We consider 12 crystals of two elements. For each of them, mean nearest-neighbour distance and formation energy were calculated with r2SCAN+D3(BJ), using the unnamed plane-wave code.

| crystal | structure | mean nearest-neighbour distance (Å) | formation energy (eV/atom) |
|---|---|---|---|
| TiV | Cmmm | 2.67 | 0.14 |
| V2In | I4/mmm | 2.61 | −0.02 |
| InN | R3m | 2.16 | −0.13 |
| Ge3N4 | I-43d | 1.84 | −0.16 |
| V2Se | P4/nmm | 2.53 | −0.52 |
| ZnSe | P6_222 | 2.48 | −0.67 |
| IrO2 | Pa-3 | 1.99 | −0.87 |
| VS2 | CdI2 type | 2.34 | −1.07 |
| CO2 | Pbcn | 1.16 | −1.39 |
| V2O5 | C2/c | 1.69 | −2.43 |
| SiO2 | P6_322 | 1.61 | −3.01 |
| TiO2 | P3_221 | 1.81 | −3.16 |

The formation energy ranges from −3.16 eV/atom for TiO2 to 0.14 eV/atom for TiV. So TiV has the highest value, and TiO2 has the lowest. Compare any two crystals in the table. In most cases, the one with the higher formation energy also has the larger mean nearest-neighbour distance. An exception to the trend: Ge3N4 has a higher formation energy than VS2 (−0.16 eV/atom against −1.07 eV/atom), but a smaller mean nearest-neighbour distance (1.84 Å against 2.34 Å).